Surface energy, ionisation energy, mean nearest-neighbour distance and band gap for a set of films with (010) faces that contain oxygen

For this exercise we took 8 films with (010) faces that contain oxygen and calculated their surface energy, ionisation energy, mean nearest-neighbour distance and band gap with PBE, using VASP 6.6.1. The results are in the table.

```
crystal         crystal structure    film  surface energy (J/m²)  ionisation energy (eV)  mean nearest-neighbour distance (Å)  band gap (eV)
Na2PtO2(010)                 Immm   4.6 Å                   0.62                     2.6                                 2.14          0.182
Li2PdO2(010)                 Immm   3.8 Å                   0.60                     3.8                                 1.94          1.279
Mg3ZnO4(010)                 C2/m   4.5 Å                   2.04                     4.3                                 2.05          0.623
Mg2ZnO3(010)                 C2/m   4.5 Å                   1.87                     4.9                                 2.03          0.894
TiSnPb2O6(010)               Amm2  16.0 Å                   0.52                     5.3                                 2.04          2.062
TaNbO5(010)                P2_1/m   9.6 Å                   0.71                     6.2                                 1.88          2.088
ZrTiO4(010)              P2_12_12   7.7 Å                   1.12                     6.4                                 1.93          2.597
ZrHf3O8(010)                 Immm  10.3 Å                   1.10                     7.0                                 2.03          2.589
```

The ionisation energy and the band gap tended to move together. Crystals whose ionisation energy was higher mostly had a band gap that was larger. Not all crystals followed this. Compared with Li2PdO2(010), Mg3ZnO4(010) had a higher ionisation energy, 4.3 eV against 3.8 eV, and still a smaller band gap, 0.623 eV against 1.279 eV. The largest band gap in the table belonged to ZrTiO4(010), with 2.597 eV, and the smallest to Na2PtO2(010), with 0.182 eV.